# Minimum optical phonon frequency and longitudinal speed of sound of crystals that contain carbon

The table lists the minimum optical phonon frequency and longitudinal speed of sound of 8 crystals that contain carbon, calculated with PET-MAD-S 1.6 in UPET. The mean atomic mass in the table is determined by the composition alone and is not an output of the calculations.

| crystal | structure | min. optical phonon at Γ (cm⁻¹) | mean atomic mass (u) | longitudinal speed of sound (km/s) |
|---|---|---|---|---|
| HfMoC | P3m1 | 116.1 | 95 | 5.162 |
| Ta4MoC5 | R-3m | 71.7 | 88 | 5.812 |
| NbWSiC | Pmm2 | 144.0 | 79 | 6.147 |
| HfMoCN | R3m | 128.1 | 75 | 6.173 |
| Ti3Ta3Al2C4 | P-3m1 | 56.8 | 66 | 6.218 |
| Si3PbC4 | Cm | 123.6 | 42 | 7.738 |
| TaSi4C5 | Imm2 | 139.3 | 35 | 8.409 |
| Si9C | R3m | 89.1 | 26 | 8.610 |

The ordering by longitudinal speed of sound and the ordering by mean atomic mass are exact reverses of each other for all crystals in the table. Si9C has the highest longitudinal speed of sound of all entries, 8.610 km/s, while HfMoC has the lowest longitudinal speed of sound, 5.162 km/s. The 4 crystals that contain silicon have a mean longitudinal speed of sound of 7.726 km/s, compared with 5.841 km/s for the others.